**Calculated volume per atom, maximum zone-centre phonon frequency without LO shift and density of crystals that contain titanium**

The volume per atom, maximum zone-centre phonon frequency without LO shift and density of 17 crystals that contain titanium were computed with PET-OMat-S. UPET was used for all runs, and the table shows the results.

```
crystal      structure  volume per atom (Å³)  max. phonon at Γ, no LO shift (cm⁻¹)  density (g/cm³)
Ti3Ta5C4          P3m1                13.510                                652.68           11.230
TiMnAlPt         F-43m                13.709                                316.44            9.838
TiTa2VGe4         P2/m                17.412                                284.71            8.955
HfTi3Nb2N6      P4/mmm                10.520                                618.04            7.786
TiMo              Cmmm                15.945                                221.47            7.489
TiIrRu2O8         Cmm2                10.791                                706.15            7.312
TiTa2CrO8         Imm2                11.418                                773.51            7.147
TiRuCN            P3m1                10.172                                685.31            7.140
ZrTi2N3           C2/m                10.514                                619.04            6.027
TiCoRu3Si10        R3m                15.017                                378.65            5.093
ZrTiPb2S6         Amm2                25.193                                383.41            4.916
ZrTi3Si4            Pm                15.704                                427.54            4.589
Ca2TiRuO6       P4/mmm                11.821                                803.97            4.567
Ti2TeS2         I4_1md                22.597                                370.29            4.225
Na2TiMoO6         Pmm2                12.201                                796.58            3.890
Ti3NiSi8          Cmmm                15.721                                398.59            3.758
TiSiC2           P-4m2                11.960                                731.58            3.470
```

The maximum zone-centre phonon frequency without LO shift ranges from 221.47 cm⁻¹ for TiMo to 803.97 cm⁻¹ for Ca2TiRuO6. Crystals with a larger volume per atom mostly have a lower maximum zone-centre phonon frequency without LO shift. Na2TiMoO6 and ZrTi2N3 break the tendency. With 12.201 Å³, Na2TiMoO6 has a larger volume per atom than ZrTi2N3, which has 10.514 Å³. Yet the maximum zone-centre phonon frequency without LO shift of Na2TiMoO6, 796.58 cm⁻¹, is higher than that of ZrTi2N3, 619.04 cm⁻¹. Likewise, Ca2TiRuO6 and TiRuCN run against the tendency. For Ca2TiRuO6, the volume per atom is 11.821 Å³ and the maximum zone-centre phonon frequency without LO shift is 803.97 cm⁻¹. For TiRuCN, the values are 10.172 Å³ and 685.31 cm⁻¹. So Ca2TiRuO6 has the larger volume per atom but the higher maximum zone-centre phonon frequency without LO shift. With almost equal volumes per atom (13.510 Å³ and 13.709 Å³), Ti3Ta5C4 and TiMnAlPt still differ clearly in maximum zone-centre phonon frequency without LO shift: 652.68 cm⁻¹ against 316.44 cm⁻¹.